## Table of maximum gap near the Fermi level and outward shift of the neighbours for oxygen vacancies

All values in the table were calculated with PBE in VASP 6.6.1 and give the maximum gap near the Fermi level and outward shift of the neighbours of 11 oxygen vacancies.

| crystal | crystal structure | defect | max. gap near the Fermi level (eV) | mean outward shift of neighbours (Å) |
|---|---|---|---|---|
| Cs3As5O9 | P31m | O vacancy (2-fold site), cell of 33 atoms | 1.6 | 0.258 |
| RbLi6BiO6 | R-3m | O vacancy, cell of 27 atoms | 1.2 | 0.240 |
| GePbO4 | Cmmm | O vacancy (3-fold site), cell of 23 atoms | 0.2 | 0.187 |
| ZrTi3O8 | P1 | O vacancy (site 6 of 8), cell of 23 atoms | 2.3 | 0.036 |
| Ba2LuNbO6 | Fm-3m | O vacancy, cell of 29 atoms | 2.3 | 0.026 |
| MgScGaO4 | R3m | O vacancy (next to 1 Mg and 3 Sc), cell of 27 atoms | 2.1 | 0.000 |
| Mg3HgO4 | Cmmm | O vacancy (next to 2 Hg and 4 Mg), cell of 31 atoms | 1.5 | -0.034 |
| MgZnO2 | Cm | O vacancy (next to 1 Mg and 3 Zn), −2% biaxial strain in the (10-10) plane, cell of 31 atoms | 2.2 | -0.050 |
| NiO | R-3m | O vacancy, cell of 27 atoms | 0.5 | -0.114 |
| LiCuO | Cmme | O vacancy, cell of 23 atoms | 1.4 | -0.130 |
| SiO2 | C2/c | O vacancy (site 3 of 5), cell of 23 atoms | 4.3 | -0.186 |

For these crystals, outward shift of the neighbours and maximum gap near the Fermi level are not clearly related. The outward shift of the neighbours ranges from -0.186 Å for the O vacancy in SiO2 to 0.258 Å for the O vacancy in Cs3As5O9.